Table of volume per atom and density for crystals of three elements

This entry gives volume per atom and density for 15 crystals of three elements. The values come from r2SCAN calculations in GPAW 26.7.0.

```
crystal            volume per atom (Å³)  density (g/cm³)
Li3ICl2 (I4/mmm)                  20.83              2.9
MgTiO3 (P4mm)                     12.43              3.2
CaTiO3 (P4mm)                     11.76              3.8
Ti3VSi8 (Amm2)                    13.90              4.2
ZnGeAs2 (R3m)                     22.68              5.3
Ti2GeC (P6_3/mmc)                 13.30              5.6
Tl2WCl6 (Fm-3m)                   26.24              5.7
V4GaTe8 (F-43m)                   26.58              6.2
Sn2TeSe (R-3m)                    29.54              6.2
Al3Ni2Ru (Cmmm)                   12.34              6.7
HfTiO4 (Pmmm)                     11.58              6.9
HfSiC2 (P6_3mc)                   13.20              7.3
Ag2PbO2 (C2/c)                    17.66              8.6
TaTlO3 (Fd-3m)                    15.13              9.5
Pd3Pb2Se2 (R-3m)                  21.78              9.7
```

There is no clear link between volume per atom and density here. Density (g/cm³) = 1.6605 × mean atomic mass (u) / volume per atom (Å³).